Change in volume per atom and distance to the site's neighbours for a set of point defects in crystals that contain nitrogen

Below are the change in volume per atom and distance to the site's neighbours of 13 point defects in crystals that contain nitrogen. All values come from PBEsol calculations run in VASP 6.6.1.

```json
[
  {"crystal": "ZnSiN2", "crystal structure": "P3m1", "defect": "25% Ag", "change in volume (%)": 2.22, "mean distance to neighbours (Å)": 2.131},
  {"crystal": "Ge2SiN4", "crystal structure": "P2_1/m", "defect": "In-doped, cell of 28 atoms", "change in volume (%)": 3.49, "mean distance to neighbours (Å)": 2.035},
  {"crystal": "LiNO3", "crystal structure": "R-3c", "defect": "Co-doped, cell of 40 atoms", "change in volume (%)": -0.95, "mean distance to neighbours (Å)": 2.056},
  {"crystal": "AlGaPN", "crystal structure": "P3m1", "defect": "12.5% Pb", "change in volume (%)": 3.44, "mean distance to neighbours (Å)": 2.354},
  {"crystal": "Sc3AlInN5", "crystal structure": "I4mm", "defect": "10% C", "change in volume (%)": 1.16, "mean distance to neighbours (Å)": 2.284},
  {"crystal": "TaNO", "crystal structure": "P2_1/c", "defect": "C-doped, cell of 24 atoms", "change in volume (%)": 0.60, "mean distance to neighbours (Å)": 2.133},
  {"crystal": "MgSnN2", "crystal structure": "P3m1", "defect": "5.56% O", "change in volume (%)": 0.81, "mean distance to neighbours (Å)": 2.189},
  {"crystal": "Ba3BiN", "crystal structure": "Pm-3m", "defect": "25% C", "change in volume (%)": 0.98, "mean distance to neighbours (Å)": 2.807},
  {"crystal": "Zr2HfN3", "crystal structure": "P-3m1", "defect": "25% Ta", "change in volume (%)": -2.07, "mean distance to neighbours (Å)": 2.207},
  {"crystal": "Ti2CN", "crystal structure": "R-3m", "defect": "Mo-doped, cell of 28 atoms", "change in volume (%)": 0.27, "mean distance to neighbours (Å)": 2.151},
  {"crystal": "AlIn3N4", "crystal structure": "R3m", "defect": "C-doped, cell of 32 atoms", "change in volume (%)": 0.36, "mean distance to neighbours (Å)": 2.146},
  {"crystal": "Sc3InN4", "crystal structure": "P2/c", "defect": "Hg-doped, cell of 32 atoms", "change in volume (%)": 0.61, "mean distance to neighbours (Å)": 2.390},
  {"crystal": "AlGa2In3N6", "crystal structure": "P3m1", "defect": "11.1% Zn", "change in volume (%)": -1.82, "mean distance to neighbours (Å)": 2.010}
]
```

We see no clear link between the distance to the site's neighbours and the change in volume per atom for these crystals. The largest distance to the site's neighbours in the table belongs to Ba3BiN with 25% C (2.807 Å), and the smallest to AlGa2In3N6 with 11.1% Zn (2.010 Å).